Calculated values of densities of states near the Fermi level for crystals of two elements

For 7 crystals of two elements, I calculated the densities of states near the Fermi level with PBEsol as implemented in Quantum ESPRESSO 7.5. The results are collected in the following table. Before these calculations, I relaxed all structures with PBE. I derived the mean atomic mass from the chemical formula, not from the calculations.

| crystal | structure | DOS within 0.2 eV of the Fermi level (states/eV per atom) | mean atomic mass (u) |
|---|---|---|---|
| NiGe | Pnma | 0.33 | 66 |
| AgW4 | I4/mmm | 0.92 | 169 |
| In5Cu2 | I4/mmm | 0.45 | 100 |
| CaC2 | Cmcm | 0.18 | 21 |
| Cu3Au | Cu3Au type | 0.27 | 97 |
| PdIr2 | I4/mmm | 1.33 | 164 |
| NbO2 | rutile | 0.52 | 42 |

The mean atomic mass and the density of states near the Fermi level mostly rise together in this table: a higher mean atomic mass usually goes with a higher density of states near the Fermi level. The tendency does not hold for Cu3Au and NbO2. The mean atomic mass of Cu3Au is higher (97 u, against 42 u for NbO2). Its density of states near the Fermi level is lower (0.27 states/eV per atom, against 0.52 states/eV per atom). I obtain the highest density of states near the Fermi level for PdIr2, with 1.33 states/eV per atom, and the lowest for CaC2, with 0.18 states/eV per atom.